For 8 crystals that contain nickel, the Debye temperature and Young's modulus were calculated with MACE-MPA-0 in MACE and are given in the table.

```
crystal,elastic Debye temperature (K),Young's modulus (GPa)
In2Ni3Au (I4mm),181,52.9
NiSe (NiAs type),234,62.1
NiCu2Ag3Sn2 (Pmm2),209,64.6
NiRuBi2 (P-3m1),214,96.4
NiCu4PdSn2 (Pmm2),281,106.7
CoNiMo (I4mm),386,182.1
CoNiSiGe (P2_1),449,191.3
FeCo2Ni3 (P4mm),484,238.0
```

As a rule, a higher Young's modulus goes with a higher Debye temperature, though not in every case. Compare NiCu2Ag3Sn2 with NiSe: Young's modulus 64.6 GPa against 62.1 GPa, Debye temperature 209 K against 234 K. The Young's modulus of NiCu2Ag3Sn2 is higher, yet its Debye temperature is lower. Mean Young's modulus: 203.8 GPa for the 3 crystals that contain cobalt, 76.5 GPa for the rest.

The list may include crystals that cannot be made. Such calculations do not decide this, and some entries exist only on paper.